**Comparing defect formation energy and gap between filled and empty levels across point defects in crystals that contain bromine**

For 11 point defects in crystals that contain bromine, we compute the defect formation energy and gap between filled and empty levels with PBEsol, using VASP, and collect the results in the table below.

```
crystal      crystal structure                                             defect  defect formation energy (eV)  gap between filled and empty levels (eV)
Na3Li3CdBr8               C2/m         Li vacancy (site 2 of 2), cell of 29 atoms                         3.952                                      0.00
Li8P2BrCl                 P2/m          P vacancy (site 2 of 2), cell of 23 atoms                         3.429                                      0.00
K4Br2O                  I4/mmm                   K interstitial, cell of 36 atoms                         1.083                                      0.00
CsGeBr3                    R3m                  Br interstitial, cell of 36 atoms                         0.270                                      0.00
Cs5Br2Cl3                 Cmmm                       Br vacancy, cell of 29 atoms                         4.180                                      0.00
Na6BrCl5                  C2/m         Cl vacancy (site 1 of 3), cell of 35 atoms                         4.429                                      0.24
BaIBr                        –                Br vacancy, sheet, cell of 35 atoms                         4.183                                      0.86
ZnH8Br2N4                 C2/m                 N-on-Br antisite, cell of 30 atoms                         5.990                                      0.97
Li6BrClO2               P4/mmm                Br-on-Cl antisite, cell of 40 atoms                         0.451                                      4.40
Cs2BrCl                 P4/mmm                Cl-on-Br antisite, cell of 32 atoms                        -0.216                                      4.68
Li5BrCl4                I4/mmm  Br-on-Cl antisite (site 1 of 2), cell of 50 atoms                         0.427                                      5.71
```

Taking the 6 crystals that contain chlorine as one group, we obtain a mean gap between filled and empty levels of 2.50 eV. The other crystals give 0.37 eV. The defect formation energy does not follow the gap between filled and empty levels in any clear way here.

I treat the defects as neutral and give their energies for atoms exchanged with the pure elements.